For this part of the work we calculated the net spin moments per atom of 10 crystals that contain carbon, using RPBE as implemented in GPAW 26.7.0, and the results are collected in the table below. The geometries entering these calculations come from an earlier relaxation with PBE. Unlike the other columns, the mean atomic mass was not calculated but taken from the formula of each crystal.

```
crystal          net moment per atom (μB)  mean atomic mass (u)
Mn3ZnC (Pm-3m)                      1.367                  48.4
Mn3InC (Pm-3m)                      1.172                  58.3
Mn3AlC (Pm-3m)                      0.792                  40.8
Mn3SnC (Pm-3m)                      0.662                  59.1
V3C2F (P-4m2)                       0.334                  32.6
CrMoCN (R3m)                        0.315                  43.5
Hf2Ta3CrC6 (Cm)                     0.161                  85.3
Ta5CrC6 (Cmmm)                      0.159                  85.7
VSi5C6 (P3m1)                       0.072                  22.0
Ti5TaC4 (P3m1)                      0.071                  46.8
```

Among these crystals, Mn3ZnC has the largest net spin moment per atom, at 1.367 μB, while Ti5TaC4 has the smallest, at 0.071 μB. Within this set, the mean atomic mass does not follow the net spin moment per atom in any recognisable way. If we group together the 4 crystals that contain manganese, their mean net spin moment per atom comes to 0.998 μB, while the other crystals average 0.185 μB.